Calculated values: Debye temperature and elastic constant C33 of crystals that contain hafnium

For 14 crystals that contain hafnium, the table gives the Debye temperature and elastic constant C33 as calculated with PBEsol in the unnamed plane-wave code.

| crystal | structure | elastic Debye temperature (K) | C33 (GPa) |
|---|---|---|---|
| HfTaNb2C4 | I-4m2 | 663.32 | 712.0 |
| Zr2HfTiN4 | P4/mmm | 655.96 | 616.4 |
| ZrHfNbN3 | P3m1 | 605.30 | 451.7 |
| ZrHf2TiN4 | P4mm | 597.02 | 597.4 |
| HfZn2SiO6 | R3 | 590.93 | 282.2 |
| HfTa3C4 | I4/mmm | 581.94 | 715.9 |
| HfNbMo2N4 | P3m1 | 575.03 | 579.3 |
| Hf2WC3 | I4/mmm | 553.55 | 655.2 |
| Hf2Nb2C3 | I4/mmm | 505.94 | 478.3 |
| CaHfN2 | I4_1/amd | 472.26 | 342.8 |
| HfNbN | P4/nmm | 433.48 | 417.2 |
| Hf2TaSi2 | P4/mbm | 410.15 | 246.6 |
| HfAl2 | P6/mmm | 379.80 | 202.6 |
| Cs4HfGeCl12 | R-3m | 135.74 | 20.5 |

Where the Debye temperature is higher, the elastic constant C33 is mostly higher as well. ZrHfNbN3 runs against this tendency: its Debye temperature is higher than that of Hf2WC3 (605.30 K vs. 553.55 K), but its elastic constant C33 is lower (451.7 GPa vs. 655.2 GPa). The Debye temperature of HfZn2SiO6 (590.93 K) is close to that of HfTa3C4 (581.94 K), whereas their elastic constant C33 differs clearly, at 282.2 GPa and 715.9 GPa. The 3 crystals that contain zirconium have a mean Debye temperature of 619.43 K, the others one of 482.01 K. The Debye temperature ranges from 135.74 K for Cs4HfGeCl12 to 663.32 K for HfTaNb2C4.